Below are the calculated electron affinity and band gap of 9 single layers. The calculations used optB88-vdW as implemented in SIESTA 5.4.2. Before these calculations, all structures were relaxed with PBEsol.

| crystal | electron affinity (eV) | band gap (eV) |
|---|---|---|
| HfSnS4 | 6.3 | 0.2 |
| ZrSnS4 | 6.4 | 0.2 |
| CdGeBr2Cl4 | 5.3 | 2.1 |
| ZrHfSe2S2 | 5.5 | 0.5 |
| ZrHfSe4 | 5.3 | 0.5 |
| CdGeBr6 | 5.5 | 1.5 |
| WMoTe4 | 3.8 | 1.2 |
| ZrHfS4 | 5.4 | 1.1 |
| CdGeCl6 | 5.2 | 2.6 |

Among these crystals, ZrSnS4 has the largest electron affinity, 6.4 eV, and WMoTe4 has the smallest, 3.8 eV. On the whole, band gap and electron affinity move in opposite directions here: where the band gap is larger, the electron affinity is mostly smaller. The tendency does not hold for CdGeBr6 and ZrHfSe4. Although the band gap of CdGeBr6 is larger (1.5 eV compared with 0.5 eV), its electron affinity of 5.5 eV is larger than the 5.3 eV of ZrHfSe4. The 4 crystals that contain sulfur have a mean electron affinity of 5.9 eV, compared with 5.0 eV for the others.